# Minimum direct gaps of crystals that contain tantalum

For 14 crystals that contain tantalum, the minimum direct gaps were calculated with PBE. The calculations were done in Quantum ESPRESSO 7.5. The table shows the results. These calculations start from structures that had already been relaxed with r2SCAN. The mean atomic mass is not a calculated result. It follows directly from the chemical formula.

```
crystal,structure,mean atomic mass (u),minimum direct gap (eV)
CsTaSe3,P6_3mc,110,0.2
ScTaPb2O6,Fm-3m,74,2.6
ScTaPb2O6,P4/mmm,74,2.1
LaTaO4,P2/c,64,4.2
Ta3NbN4O4,Cm,63,2.3
TaNbS5,P2_1/m,62,1.0
ScTaSn2O6,Fm-3m,56,1.9
YTaO4,P-4m2,56,2.9
YTaO4,P2/c,56,4.5
YScTa2O8,P2,52,4.3
TaNbO5,P2_1/m,51,2.9
Li7TaAs4,C2/c,44,1.8
TaPO5,C2/c,42,3.7
TaVMoO8,Cm,41,1.5
```

Among these crystals, the minimum direct gap is largest for YTaO4 (P2/c), with 4.5 eV. It is smallest for CsTaSe3, with 0.2 eV. I could not find a clear trend between the mean atomic mass and the minimum direct gap in this table.